Calculated quantities: volume per atom, minimum direct gap, Poisson's ratio and Debye temperature. Set: 14 crystals of space group Pm. Method: PBE. Program: unnamed code.

```
crystal	volume per atom (Å³)	minimum direct gap (eV)	Poisson's ratio	elastic Debye temperature (K)
Si5GeN8	11.0	4.05	0.2865	839.74
Si7SnC8	11.2	1.58	0.1780	956.60
Si4GeSnN8	11.9	2.73	0.3106	654.48
HfSi4GeN8	12.0	2.83	0.3566	527.45
Si4GePbN8	12.1	1.56	0.2979	553.51
AlGaIn2N4	13.4	0.81	0.2827	500.24
Hf5GeN8	15.6	1.35	0.3339	313.61
V3Bi3N8	16.8	0.78	0.2821	244.33
KNaH2S2	21.7	2.87	0.2608	216.52
AlGa2As2P	22.7	0.99	0.2371	373.08
Al4SbAsP2	23.7	0.66	0.2561	402.78
Al3SbAs2	25.6	0.90	0.2528	341.91
Ge3SnTe2SeS	26.9	0.80	0.2359	190.43
Zr2As3PS12	28.2	1.12	0.2772	186.57
```

Crystals with a higher Debye temperature mostly have a smaller volume per atom. The tendency does not hold for Al4SbAsP2 compared with Hf5GeN8. Although the Debye temperature of Al4SbAsP2 is higher (402.78 K against 313.61 K), its volume per atom, 23.7 Å³, is larger than the 15.6 Å³ of Hf5GeN8.